Crystals of space group Pm with their calculated maximum zone-centre phonon frequency without LO shift, Debye temperature and longitudinal speed of sound

Below are 15 crystals of space group Pm with their maximum zone-centre phonon frequency without LO shift, Debye temperature and longitudinal speed of sound. The values come from PBE calculations run in VASP 6.6.1.

```
crystal     max. phonon at Γ, no LO shift (cm⁻¹)  elastic Debye temperature (K)  longitudinal speed of sound (km/s)
Cs3KAg2Sb2                                   177                          106.5                                2.18
Cs3KAg2As2                                   203                          113.4                                2.26
BaTiSO2                                      752                          317.8                                4.58
Al4Sb2AsP                                    393                          345.2                                5.39
Si5Sn3                                       445                          352.3                                5.35
Ga2In2AsN3                                   550                          371.9                                5.29
Al4SbAs2P                                    389                          375.9                                5.75
Mg2ZnCdO4                                    567                          402.5                                5.94
Al2Ga3InP6                                   426                          422.2                                6.16
TaSbO5                                       859                          438.4                                6.40
Al2AsP                                       420                          447.8                                6.65
Si2Ge3SnN8                                  1001                          566.1                                7.50
Si3Ge2SnN8                                   994                          610.5                                7.63
ScAl2GaN4                                    697                          663.1                                8.41
Si7SnC8                                      895                          958.1                               10.42
```

Si2Ge3SnN8 has the highest maximum zone-centre phonon frequency without LO shift in the table, 1001 cm⁻¹. The lowest maximum zone-centre phonon frequency without LO shift belongs to Cs3KAg2Sb2, at 177 cm⁻¹. As a rule here, the Debye temperature is higher in crystals whose maximum zone-centre phonon frequency without LO shift is higher. BaTiSO2 and Al2AsP go against this. Although BaTiSO2 has the higher maximum zone-centre phonon frequency without LO shift of the two (752 cm⁻¹ and 420 cm⁻¹), its Debye temperature of 317.8 K is lower than the 447.8 K of Al2AsP.

Such calculations leave open whether every one of these crystals can be made. Some of them exist only on paper.